This table covers 9 crystals of space group P6_3/mmc. Their minimum direct gap, minimum optical phonon frequency and density come from LDA calculations run in GPAW.

```
crystal	minimum direct gap (eV)	min. optical phonon at Γ (cm⁻¹)	density (g/cm³)
ScN	0.966	241.24	3.84
ScInSe3	0.149	32.02	5.20
MoS2	1.754	35.83	5.24
WS2	1.883	28.52	8.03
BaLiBi	0.531	55.04	6.27
ScInO3	2.552	70.66	5.61
GaSe	0.819	19.40	5.23
ScInS3	1.054	42.07	3.87
KNbO2	1.527	76.13	5.70
```

In this table, the density and the minimum optical phonon frequency show no clear relation. With almost equal densities of 3.84 g/cm³ and 3.87 g/cm³, the crystals ScN and ScInS3 still differ in minimum optical phonon frequency, at 241.24 cm⁻¹ and 42.07 cm⁻¹.